**Crystals of space group R3m that contain antimony and their computed lattice parameter c and volume per atom**

Here is what I got for 8 crystals of space group R3m that contain antimony. The table lists their lattice parameter c and volume per atom, all calculated with RPBE+D3 in VASP.

<table>
<tr><th>crystal</th><th>c (Å)</th><th>volume per atom (Å³)</th></tr>
<tr><td>BiSbTe2Se</td><td>30.30</td><td>32.3</td></tr>
<tr><td>BiSbTeSe2</td><td>29.53</td><td>30.4</td></tr>
<tr><td>GaInSb2</td><td>22.22</td><td>32.8</td></tr>
<tr><td>InAlSb2</td><td>22.18</td><td>32.7</td></tr>
<tr><td>InAuSb2</td><td>21.52</td><td>32.0</td></tr>
<tr><td>GaAlSb2</td><td>21.44</td><td>29.7</td></tr>
<tr><td>InBSb2</td><td>21.39</td><td>26.6</td></tr>
<tr><td>AlInSbP</td><td>21.27</td><td>27.6</td></tr>
</table>

I get the largest lattice parameter c for BiSbTe2Se, 30.30 Å, and the smallest lattice parameter c for AlInSbP, 21.27 Å. The volume per atom and the lattice parameter c follow each other fairly well: a larger volume per atom mostly means a larger lattice parameter c, with some exceptions. It doesn't hold for every pair. For GaInSb2 I get a volume per atom of 32.8 Å³ and a lattice parameter c of 22.22 Å, for BiSbTe2Se a volume per atom of 32.3 Å³ and a lattice parameter c of 30.30 Å, so GaInSb2 has the larger volume per atom but its lattice parameter c is smaller. InAlSb2 and BiSbTeSe2 break the trend as well. InAlSb2 has the larger volume per atom of the two (32.7 Å³ vs. 30.4 Å³), but its lattice parameter c of 22.18 Å is smaller than the 29.53 Å I get for BiSbTeSe2. Taking only the 5 crystals that contain indium, the average lattice parameter c is 21.72 Å. The remaining crystals average 27.09 Å.